Films that contain zinc: computed minimum direct gap and mean nearest-neighbour distance

For 7 films that contain zinc, the minimum direct gap and mean nearest-neighbour distance were calculated with PBE+D3(BJ) using SIESTA 5.4.2. The values are given below.

| crystal | crystal structure | film | minimum direct gap (eV) | mean nearest-neighbour distance (Å) |
|---|---|---|---|---|
| ZnSe(10-10) | wurtzite | 3.4 Å | 2.575 | 2.43 |
| ZnHgSeS(11-20) | P3m1 | 4.1 Å | 2.378 | 2.39 |
| Zn2Cd2TeS3(11-20) | – | 8 Å, Te at the surface | 2.375 | 2.41 |
| ZnCdTe2(11-20) | R3m | 4.5 Å | 2.360 | 2.67 |
| CdZnS2(11-20) | R3m | 6.0 Å | 2.206 | 2.37 |
| ZnCdO2(11-20) | R3m | 5.0 Å | 1.201 | 1.98 |
| MgZnO2(10-10) | R-3m | 4.3 Å | 0.866 | 1.92 |

On the whole, minimum direct gap increases along with mean nearest-neighbour distance: where the mean nearest-neighbour distance is larger, the minimum direct gap is usually larger too. An exception is found for ZnCdTe2(11-20) and ZnHgSeS(11-20): ZnCdTe2(11-20) has the larger mean nearest-neighbour distance of the two (2.67 Å against 2.39 Å), yet its minimum direct gap is smaller (2.360 eV against 2.378 eV). In terms of mean nearest-neighbour distance, ZnCdTe2(11-20) comes out on top with 2.67 Å, and MgZnO2(10-10) at the bottom with 1.92 Å.